Computed band gaps for crystals that contain selenium

We calculate band gaps for 6 crystals that contain selenium with GAM, running VASP, and list the results below. We take structures that were relaxed beforehand with r2SCAN+D3(BJ), not with the method of these calculations. The mean atomic mass follows from the formula of each crystal and is no output of the calculations.

\begin{tabular}{lrrr}
\hline
crystal & structure & band gap (eV) & mean atomic mass (u) \\
\hline
Al2SeS & R3m & 1.7 & 41.25 \\
Ga2SeS & R3m & 1.6 & 62.62 \\
MoSeS & R3m & 0.9 & 68.99 \\
HfTi2Se6 & P-31m & 0.0 & 83.12 \\
In2SeS & R3m & 0.9 & 85.17 \\
SnSe2 & CdI2 type & 0.8 & 92.22 \\
\hline
\end{tabular}

We see a general tendency for a higher mean atomic mass to go with a smaller band gap. Not every pair follows the pattern. For In2SeS and HfTi2Se6, the mean atomic masses are 85.17 u and 83.12 u, so In2SeS has the higher mean atomic mass, yet the band gaps are 0.9 eV and 0.0 eV, and the band gap of In2SeS is the larger one. We follow one element down its group while the rest stays fixed: Al2SeS 1.7 eV, Ga2SeS 1.6 eV, In2SeS 0.9 eV. The band gap drops at every step.